Maximum atomic spin moment, change in volume per atom and distance to the site's neighbours for a set of vanadium-doped crystals

For 14 vanadium-doped crystals, the maximum atomic spin moment, change in volume per atom and distance to the site's neighbours were calculated with rVV10, using the unnamed plane-wave code, and are collected in the table below.

```
crystal    crystal structure                     defect  max. spin moment of an atom (μB)  change in volume (%)  mean distance to neighbours (Å)
TaMo4Se10                 P1  V-doped, cell of 30 atoms                             0.524                  −0.2                             2.53
SiSe2                   Ibam  V-doped, cell of 36 atoms                             0.971                  −0.2                             2.37
TiSe2              CdI2 type  V-doped, cell of 27 atoms                             1.199                  −0.7                             2.56
NbSe2               P6_3/mmc  V-doped, cell of 24 atoms                             1.327                  −0.4                             2.58
Pt5Se8S2                  Cm  V-doped, cell of 30 atoms                             1.369                   0.2                             2.54
ZrSnS4                 P-3m1  V-doped, cell of 24 atoms                             0.998                  −2.8                             2.46
Sb2S3                   Pnma  V-doped, cell of 40 atoms                             1.755                  −2.4                             2.50
TiS2               CdI2 type  V-doped, cell of 27 atoms                             0.845                  −0.8                             2.41
SiS2               CdI2 type  V-doped, cell of 27 atoms                             0.946                   0.4                             2.39
Hf5Te3Se7               P3m1  V-doped, cell of 45 atoms                             1.637                  −1.1                             2.71
NbS2                P6_3/mmc  V-doped, cell of 24 atoms                             1.137                  −0.7                             2.44
GeS2                P4_2/nmc  V-doped, cell of 24 atoms                             0.794                   0.5                             2.21
TaS2                     R3m  V-doped, cell of 24 atoms                             1.195                  −0.8                             2.45
TaSe2                  P-6m2  V-doped, cell of 36 atoms                             1.455                  −0.2                             2.59
```

No crystal in the table has a maximum atomic spin moment above that of V-doped Sb2S3, which is 1.755 μB, and none has one below that of V-doped TaMo4Se10, which is 0.524 μB. The maximum atomic spin moment mostly follows the distance to the site's neighbours: crystals with a larger distance to the site's neighbours generally show a larger maximum atomic spin moment. The trend does not hold for V-doped TaMo4Se10 and V-doped SiSe2. Although V-doped TaMo4Se10 has the larger distance to the site's neighbours, 2.53 Å compared with 2.37 Å, its maximum atomic spin moment of 0.524 μB is smaller than that of V-doped SiSe2, 0.971 μB. The comparison of V-doped NbSe2 with V-doped Sb2S3 shows the same kind of departure. Although V-doped NbSe2 has a larger distance to the site's neighbours than V-doped Sb2S3 (2.58 Å versus 2.50 Å), its maximum atomic spin moment is smaller, 1.327 μB as opposed to 1.755 μB.